Calculated maximum atomic spin moment and maximum gap near the Fermi level for point defects in crystals that contain germanium

For 7 point defects in crystals that contain germanium we calculated the maximum atomic spin moment and maximum gap near the Fermi level with r2SCAN, using VASP, and the results are collected in the table below.

\begin{tabular}{lrrrr}
\hline
crystal & crystal structure & defect & max. spin moment of an atom (μB) & max. gap near the Fermi level (eV) \\
\hline
Mg2SiGeN4 & I-4 & Mg vacancy (site 2 of 2), cell of 39 atoms & 0.298 & 3.0 \\
MgZnGeO4 & C2/m & 12.5\% N & 0.466 & 1.6 \\
TiGeO4 & P-42\_1m & Nb-doped, cell of 24 atoms & 0.483 & 1.8 \\
MgGeO3 & R-3 & Au-doped, cell of 40 atoms & 0.523 & 2.0 \\
ZnGeO3 & R-3 & Au-doped, cell of 40 atoms & 0.534 & 1.0 \\
Ge2SnN4 & P2\_1/m & Ge vacancy (site 1 of 2), cell of 27 atoms & 0.639 & 0.5 \\
GeNi2O4 & spinel & Cl-doped, cell of 56 atoms & 1.661 & 0.4 \\
\hline
\end{tabular}

On the whole, crystals with a larger maximum gap near the Fermi level tend to have a smaller maximum atomic spin moment, although the trend is not without exceptions. Au-doped MgGeO3 and MgZnGeO4 with 12.5% N run against this tendency. Although the maximum gap near the Fermi level of Au-doped MgGeO3 is larger, 2.0 eV as against 1.6 eV, its maximum atomic spin moment (0.523 μB) is larger than that of MgZnGeO4 with 12.5% N (0.466 μB).